The gap between filled and empty levels and defect formation energy of 13 point defects in crystals that contain tantalum were calculated with PBE in SIESTA 5.4.2 and are tabulated below.

<table>
<tr><th>crystal</th><th>crystal structure</th><th>defect</th><th>gap between filled and empty levels (eV)</th><th>defect formation energy (eV)</th></tr>
<tr><td>LuScTa2O8</td><td>C2</td><td>O vacancy (site 2 of 4), cell of 23 atoms</td><td>1.083</td><td>5.82</td></tr>
<tr><td>LiTaO3</td><td>R3c</td><td>Li-on-Ta antisite, cell of 40 atoms</td><td>0.000</td><td>12.44</td></tr>
<tr><td>Y2TaNbO8</td><td>C2</td><td>O vacancy (site 3 of 4), cell of 23 atoms</td><td>0.823</td><td>6.35</td></tr>
<tr><td>TaAgO3</td><td>R-3c</td><td>Ag-on-Ta antisite, cell of 30 atoms</td><td>0.088</td><td>11.93</td></tr>
<tr><td>TaSbO5</td><td>C2/m</td><td>O vacancy (next to 1 Sb and 2 Ta), cell of 27 atoms</td><td>1.460</td><td>2.76</td></tr>
<tr><td>Ba2ScTaO6</td><td>Pmm2</td><td>H interstitial, cell of 31 atoms</td><td>0.000</td><td>0.75</td></tr>
<tr><td>YTaO4</td><td>P2/c</td><td>Y-on-Ta antisite, cell of 24 atoms</td><td>0.054</td><td>4.01</td></tr>
<tr><td>LiTaNbAgO6</td><td>C2</td><td>Li interstitial, cell of 31 atoms</td><td>0.000</td><td>-0.76</td></tr>
<tr><td>Li2TaNbO6</td><td>R3</td><td>Nb-on-Li antisite (site 1 of 2), cell of 40 atoms</td><td>0.437</td><td>2.52</td></tr>
<tr><td>Sr2TaAlO6</td><td>Fm-3m</td><td>Sr-on-Ta antisite, cell of 40 atoms</td><td>0.000</td><td>10.85</td></tr>
<tr><td>TaNbO5</td><td>Pm</td><td>Li interstitial, cell of 29 atoms</td><td>0.000</td><td>-1.76</td></tr>
<tr><td>NaLiTa2O6</td><td>R3</td><td>Ta vacancy (site 1 of 2), cell of 39 atoms</td><td>0.390</td><td>17.45</td></tr>
<tr><td>Na2TaNbO6</td><td>R3</td><td>Na vacancy (site 2 of 2), cell of 39 atoms</td><td>0.000</td><td>4.31</td></tr>
</table>

Across the table, gap between filled and empty levels does not follow defect formation energy in any evident way.

The energies refer to neutral defects and to the exchange of atoms with the pure elements.